Computed values of Fermi velocity and density of states near the Fermi level for crystals that contain hydrogen

I used VASP with r2SCAN to calculate the Fermi velocity and density of states near the Fermi level for 10 crystals that contain hydrogen. The table gives the values I obtained. For the geometry of each crystal I used structures relaxed earlier with PBE. I did not calculate the mean atomic mass, since it can be worked out from the chemical formula alone.

| crystal | structure | mean Fermi velocity (×10⁵ m/s) | mean atomic mass (u) | DOS within 0.2 eV of the Fermi level (states/eV per atom) |
|---|---|---|---|---|
| TiH2 | fluorite | 2.0 | 16.6 | 0.56 |
| ScVH2 | Pmmm | 2.6 | 24.5 | 0.51 |
| Ti2HF | P-4m2 | 2.2 | 28.9 | 0.48 |
| Cr2HF | P-4m2 | 1.8 | 31.0 | 0.87 |
| V2H | C2/m | 3.5 | 34.3 | 0.70 |
| ScNbH2 | Pmmm | 3.5 | 35.0 | 0.38 |
| TiMoH | Cm | 3.7 | 48.3 | 0.70 |
| Zr2HF | P-4m2 | 3.5 | 50.6 | 0.46 |
| ScTaH2 | Pmmm | 3.9 | 57.0 | 0.30 |
| Ta2H | C2/m | 5.6 | 121.0 | 0.50 |

At the top of the range for Fermi velocity is Ta2H with 5.6 ×10⁵ m/s, and at the bottom is Cr2HF with 1.8 ×10⁵ m/s. There is a rough trend in the table. The crystals with a higher mean atomic mass usually also have a higher Fermi velocity. For Cr2HF and ScVH2, the relation is reversed. The mean atomic mass of Cr2HF is higher (31.0 u against 24.5 u), but its Fermi velocity is lower (1.8 ×10⁵ m/s against 2.6 ×10⁵ m/s). The 3 crystals that contain fluorine have a mean Fermi velocity of 2.5 ×10⁵ m/s, while the others have a mean of 3.5 ×10⁵ m/s.